For 11 films that contain rhenium, the work function and density of states near the Fermi level were calculated with PBE using VASP, and the results are given in the following table.

```
crystal	crystal structure	film	work function (eV)	DOS within 0.2 eV of the Fermi level (states/eV per atom)
ReB2(10-10)	P6_3/mmc	10.1 Å	4.75	0.284
TaReSi4(100)	C2/m	7.9 Å	4.91	0.573
ZrRe2(10-10)	P6_3/mmc	13.7 Å	3.87	0.854
MnReW2(010)	–	9 Å, Mn at the surface	4.66	0.972
ReW2Mo(010)	–	9 Å, Mo at the surface	4.73	1.005
ReW(010)	–	9 Å, Re at the surface	5.01	1.092
Cu2Rh3Re5(110)	–	10 Å, Cu at the surface	4.61	1.165
TiTaRe2(110)	Heusler	6.7 Å	4.74	1.167
TiRe(010)	Cmmm	13.7 Å	4.77	1.176
ReMo(10-10)	R-3m	4.0 Å	4.25	1.290
RuReW2(010)	–	9 Å, Ru at the surface	4.97	1.304
```

The work function ranged from 3.87 eV for ZrRe2(10-10) to 5.01 eV for ReW(010). Across these crystals, the work function varied without any evident pattern with respect to the density of states near the Fermi level.